The electronic permittivity, density and static permittivity of crystals that contain gallium

Calculations with PBEsol in the unnamed plane-wave code gave the electronic permittivity, density and static permittivity of 6 crystals that contain gallium, which are collected in the table below.

| crystal | structure | electronic relative permittivity | density (g/cm³) | static relative permittivity |
|---|---|---|---|---|
| Al3Ga2As5 | C2 | 10.95 | 4.338 | 13.0 |
| Al2Ga4AsP5 | Pmm2 | 10.13 | 3.775 | 12.2 |
| GaS | Pnnm | 7.40 | 3.846 | 11.3 |
| ZnAlGaSe4 | I-4 | 7.25 | 4.815 | 10.0 |
| Ga2CdO4 | spinel | 4.62 | 6.555 | 11.7 |
| ScGaSiGeO7 | P1 | 3.74 | 4.375 | 11.3 |

The highest density in the table was that of Ga2CdO4 (6.555 g/cm³), and the lowest was that of Al2Ga4AsP5 (3.775 g/cm³). Crystals with a higher electronic permittivity tended to have a lower density. This tendency did not hold for Al3Ga2As5 and Al2Ga4AsP5. Although Al3Ga2As5 had the higher electronic permittivity (10.95 against 10.13), its density of 4.338 g/cm³ was higher than the 3.775 g/cm³ of Al2Ga4AsP5.